We look at 9 crystals that contain titanium. The table gives their basal-plane Drude plasma energy, elastic constant C44 and elastic constant C33. The values were calculated in the unnamed code with PBEsol.

```
crystal            basal-plane Drude plasma energy (eV)  C44 (GPa)  C33 (GPa)
ZrTiN2 (P4/mmm)                                     7.8      137.3      601.1
TiTaC2 (P4/mmm)                                     6.3      200.2      705.8
TiTaN2 (P-3m1)                                      5.4      216.4      709.1
TiTaRhRu (P4mm)                                     5.2       78.2      373.3
TiIrRuW (P4mm)                                      5.0       93.0      303.9
Ti3Ni2Mo (P4/mmm)                                   4.6       42.4      261.8
TiGa2Ag (P-6m2)                                     4.5       64.4      216.5
TiVSi2 (P4/mmm)                                     3.4        2.5      314.3
TiAlIr (I4mm)                                       3.0      113.2      185.9
```

There is a trend. A higher basal-plane Drude plasma energy tends to go with a higher elastic constant C33. The trend fails for ZrTiN2 and TiTaN2. Their basal-plane Drude plasma energy values are 7.8 eV and 5.4 eV. Their elastic constant C33 values are 601.1 GPa and 709.1 GPa. The elastic constant C33 of ZrTiN2 is lower, although its basal-plane Drude plasma energy is higher.